# Computed maximum gap near the Fermi level and distance to the site's neighbours for point defects in crystals that contain aluminium

Using PBE in VASP 6.6.1, we calculated the maximum gap near the Fermi level and distance to the site's neighbours of 11 point defects in crystals that contain aluminium, and the results are listed below.

```
crystal     crystal structure                      defect  max. gap near the Fermi level (eV)  mean distance to neighbours (Å)
ScAl2Ga3N6               P3m1                    16.7% Sn                               1.857                            2.147
VAlO4                   I-4m2  Hg-doped, cell of 30 atoms                               1.005                            2.367
AlIn4P5                   R3m                      25% Zn                               0.760                            2.427
ScAlSb2                   R3m  Mg-doped, cell of 28 atoms                               0.813                            2.850
Al3SbAs2                 P3m1  Sn-doped, cell of 24 atoms                               0.438                            2.637
Al4C3                    R-3m  Cd-doped, cell of 28 atoms                               1.877                            2.129
AlAs              zinc blende                    6.25% Zn                               1.459                            2.478
Al2Ga3As5                Imm2  Hg-doped, cell of 30 atoms                               0.532                            2.634
AlN                 rock salt  Pb-doped, cell of 54 atoms                               2.085                            2.247
Al2GaAs2P                P3m1  Te-doped, cell of 24 atoms                               1.036                            2.704
Al2AsP                   P3m1  Sn-doped, cell of 36 atoms                               1.079                            2.611
```

In most cases, the crystals with a larger distance to the site's neighbours show a smaller maximum gap near the Fermi level. Exceptions exist. Take Te-doped Al2GaAs2P: its distance to the site's neighbours, 2.704 Å, is larger than that of AlIn4P5 with 25% Zn, 2.427 Å. Yet its maximum gap near the Fermi level, 1.036 eV, is larger than that of AlIn4P5 with 25% Zn, 0.760 eV. The same happens with Mg-doped ScAlSb2 and Sn-doped Al3SbAs2: Mg-doped ScAlSb2 has a larger distance to the site's neighbours than Sn-doped Al3SbAs2 (2.850 Å vs. 2.637 Å) but a larger maximum gap near the Fermi level (0.813 eV vs. 0.438 eV). The 5 crystals that contain arsenic have a mean maximum gap near the Fermi level of 0.909 eV. The rest average 1.399 eV. The table spans maximum gap near the Fermi level values from 0.438 eV for Sn-doped Al3SbAs2 up to 2.085 eV for Pb-doped AlN.